For 6 point defects in crystals that contain gallium, the defect formation energy, outward shift of the neighbours and maximum shift of a host atom were calculated with PBE, using the unnamed plane-wave code, and are given below.

```
crystal     crystal structure                                                                                defect  defect formation energy (eV)  mean outward shift of neighbours (Å)  max. shift of a host atom (Å)
Al3Ga2InN6               P3m1                                            Ga vacancy (site 1 of 2), cell of 47 atoms                           6.7                                   0.2                           0.21
InGaZnO4                  R3m  O vacancy (next to 1 Ga), +0.8% biaxial strain in the (0001) plane, cell of 27 atoms                           4.1                                   0.1                           0.14
Ga3As2P                  P3m1  As vacancy (site 2 of 2), +0.5% biaxial strain in the (0001) plane, cell of 23 atoms                           2.9                                  -0.1                           0.44
AlGaAg2Se4                I-4                                                          Se vacancy, cell of 39 atoms                           2.6                                   0.1                           0.82
Ga3SbAs2                 P3m1                                            As vacancy (site 2 of 2), cell of 23 atoms                           2.5                                  -0.3                           1.14
GaBO3                    R-3c                                                    B-on-Ga antisite, cell of 40 atoms                           1.3                                  -0.1                           0.22
```

Where the defect formation energy was higher, the outward shift of the neighbours was usually larger too. The As vacancy in Ga3As2P and the Se vacancy in AlGaAg2Se4 went against this. With a defect formation energy of 2.9 eV, the As vacancy in Ga3As2P exceeded the Se vacancy in AlGaAg2Se4, at 2.6 eV, yet the outward shift of the neighbours of the As vacancy in Ga3As2P was -0.1 Å and thus smaller than the 0.1 Å of the Se vacancy in AlGaAg2Se4. The highest defect formation energy in the table, 6.7 eV, was found for the Ga vacancy in Al3Ga2InN6. The lowest, 1.3 eV, was found for the B-on-Ga antisite in GaBO3.

Energies of the defects, all neutral, were given for atoms exchanged with the pure elements.